# Calculated density and lattice parameter a for crystals of space group Pa-3

We calculated the density and lattice parameter a of 9 crystals of space group Pa-3 with PBE+D3(BJ). The runs were done in the unnamed code. The table below collects the results. The mean atomic mass is not a computed result. It follows directly from the chemical formula.

```
crystal  mean atomic mass (u)  density (g/cm³)  a (Å)
IrS2                       85            9.250  5.688
LaTe2                     131            5.753  7.691
NbTe2                     116            7.347  6.802
ZrS2                       52            4.160  6.283
HfS2                       81            6.621  6.244
ZrTe2                     115            6.521  7.066
VS2                        38            3.920  5.798
TaSe2                     113            8.888  6.327
HfSe2                     112            7.973  6.544
```

Among these crystals, the lattice parameter a is largest for LaTe2 (7.691 Å). It is smallest for IrS2 (5.688 Å). We observe a positive trend between the mean atomic mass and the lattice parameter a. Exceptions may occur. IrS2 and ZrS2 run against this trend. IrS2 has the higher mean atomic mass (85 u against 52 u). Yet its lattice parameter a is smaller (5.688 Å against 6.283 Å).